Crystals that contain magnesium: effective hole mass, band gap and mean nearest-neighbour distance

In this table, 20 crystals that contain magnesium appear with their effective hole mass, band gap and mean nearest-neighbour distance. None of the numbers were measured. All were calculated with PBE in VASP.

```
crystal	hole mass (mₑ)	band gap (eV)	mean nearest-neighbour distance (Å)
MgCd2HgTe4 (Amm2)	0.104	0.3	2.847
Mg3Cd5Te8 (Pm)	0.246	1.1	2.836
Mg2ZnPbTe4 (R3m)	0.937	1.2	2.811
MgZnCd2Te4 (Aem2)	0.224	1.1	2.761
Mg3Zn2CdHg2Te8 (C2)	0.210	0.9	2.746
MgZn2HgTe4 (Cm)	0.182	0.6	2.724
Mg5HgTe4Se2 (P3m1)	0.246	0.7	2.711
Mg3Se2S (P-6m2)	0.574	1.8	2.702
MgZnCd2Te3Se (Pm)	0.221	0.9	2.674
Mg2Zn3CdSe5S (P3m1)	0.442	1.1	2.516
MgZn3Se4 (P3m1)	0.290	1.3	2.496
Mg2ZnCdS4 (P3m1)	0.592	1.9	2.438
MgZn4CdSe2S4 (C222)	0.359	1.6	2.419
CaMgHN (C2)	1.176	2.3	2.198
Mg2Zn3O5 (R-3m)	1.216	1.6	2.143
Mg6Zn3CdO10 (Pm)	1.107	2.3	2.134
Mg3Ga2N4 (C2/c)	0.374	1.4	2.026
MgZn6O7 (Imm2)	0.517	0.9	1.998
Mg2SiSn2O8 (C2/m)	2.286	2.2	1.932
MgHfSi2O7 (C2)	2.598	4.8	1.717
```

At the top end of the effective hole mass range stands MgHfSi2O7 with 2.598 mₑ. The bottom end is MgCd2HgTe4 with 0.104 mₑ. Sorting by band gap brings out a trend: the effective hole mass is mostly larger where the band gap is larger, even if not in every case. One exception is MgZn3Se4: its band gap is larger than that of MgZn6O7 (1.3 eV against 0.9 eV), yet its effective hole mass is smaller, at 0.290 mₑ against 0.517 mₑ. MgZn4CdSe2S4 and Mg2ZnPbTe4 form a further exception. The band gap of MgZn4CdSe2S4, 1.6 eV, is larger than the 1.2 eV of Mg2ZnPbTe4, whereas the effective hole mass of MgZn4CdSe2S4, 0.359 mₑ, is smaller than the 0.937 mₑ of Mg2ZnPbTe4.